Calculated values of the density, mean nearest-neighbour distance and band gap for 15 crystals that contain caesium are collected in the table. The calculations used rev-vdW-DF2 in CP2K 2026.2. One column is not a calculated result: the mean atomic mass, which is fixed by the formula.

```json
[
  {"crystal": "CsRbNaScF6", "structure": "F-43m", "mean atomic mass (u)": 40.03, "density (g/cm³)": 3.93, "mean nearest-neighbour distance (Å)": 2.2813, "band gap (eV)": 6.956},
  {"crystal": "Cs3RbI4", "structure": "Im-3m", "mean atomic mass (u)": 123.97, "density (g/cm³)": 4.42, "mean nearest-neighbour distance (Å)": 3.9254, "band gap (eV)": 3.454},
  {"crystal": "Cs4Sn4Br5Cl7", "structure": "Pm", "mean atomic mass (u)": 82.71, "density (g/cm³)": 3.95, "mean nearest-neighbour distance (Å)": 2.9861, "band gap (eV)": 2.577},
  {"crystal": "CsH", "structure": "rock salt", "mean atomic mass (u)": 66.96, "density (g/cm³)": 3.46, "mean nearest-neighbour distance (Å)": 3.1784, "band gap (eV)": 2.196},
  {"crystal": "CsO", "structure": "P6_3/mmc", "mean atomic mass (u)": 74.45, "density (g/cm³)": 4.85, "mean nearest-neighbour distance (Å)": 2.3281, "band gap (eV)": 1.903},
  {"crystal": "Cs2Pb2Br3Cl3", "structure": "R-3m", "mean atomic mass (u)": 102.63, "density (g/cm³)": 4.26, "mean nearest-neighbour distance (Å)": 3.1540, "band gap (eV)": 1.864},
  {"crystal": "Cs2PtCl6", "structure": "Fm-3m", "mean atomic mass (u)": 74.84, "density (g/cm³)": 4.17, "mean nearest-neighbour distance (Å)": 2.6434, "band gap (eV)": 1.750},
  {"crystal": "CsCuCl2", "structure": "P4/nmm", "mean atomic mass (u)": 66.84, "density (g/cm³)": 4.04, "mean nearest-neighbour distance (Å)": 2.6433, "band gap (eV)": 1.270},
  {"crystal": "Cs2CaSnBr6", "structure": "P4/mmm", "mean atomic mass (u)": 90.40, "density (g/cm³)": 3.87, "mean nearest-neighbour distance (Å)": 3.1086, "band gap (eV)": 1.263},
  {"crystal": "CsGeBr3", "structure": "cubic perovskite", "mean atomic mass (u)": 89.05, "density (g/cm³)": 4.30, "mean nearest-neighbour distance (Å)": 3.0106, "band gap (eV)": 0.713},
  {"crystal": "Cs4HgP2", "structure": "R-3m", "mean atomic mass (u)": 113.45, "density (g/cm³)": 4.17, "mean nearest-neighbour distance (Å)": 3.1068, "band gap (eV)": 0.599},
  {"crystal": "CsSnI2Br", "structure": "P4/mmm", "mean atomic mass (u)": 117.06, "density (g/cm³)": 4.19, "mean nearest-neighbour distance (Å)": 3.2896, "band gap (eV)": 0.493},
  {"crystal": "CsRbPdBr5Cl", "structure": "Imm2", "mean atomic mass (u)": 84.42, "density (g/cm³)": 4.39, "mean nearest-neighbour distance (Å)": 2.7460, "band gap (eV)": 0.342},
  {"crystal": "Cs2PdI2Br4", "structure": "I4/mmm", "mean atomic mass (u)": 105.07, "density (g/cm³)": 4.89, "mean nearest-neighbour distance (Å)": 2.8945, "band gap (eV)": 0.148},
  {"crystal": "CsSr4", "structure": "R-3m", "mean atomic mass (u)": 96.68, "density (g/cm³)": 2.67, "mean nearest-neighbour distance (Å)": 4.2755, "band gap (eV)": 0.000}
]
```

Of all the crystals listed, CsSr4 has the largest mean nearest-neighbour distance (4.2755 Å) and CsRbNaScF6 the smallest (2.2813 Å). In most cases, a crystal with a larger mean nearest-neighbour distance also has a higher mean atomic mass.

The tendency does not hold for CsH and Cs2PdI2Br4: CsH has the larger mean nearest-neighbour distance, 3.1784 Å against 2.8945 Å, but a lower mean atomic mass, 66.96 u against 105.07 u. Likewise, CsSr4 does not fit the pattern when set beside Cs4HgP2. Its mean nearest-neighbour distance is larger (4.2755 Å against 3.1068 Å), yet the mean atomic mass of CsSr4 is lower than that of Cs4HgP2, 96.68 u against 113.45 u. Similar mean nearest-neighbour distance does not mean similar mean atomic mass. For CsH and Cs2Pb2Br3Cl3 the mean nearest-neighbour distance is 3.1784 Å and 3.1540 Å, the mean atomic mass 66.96 u and 102.63 u.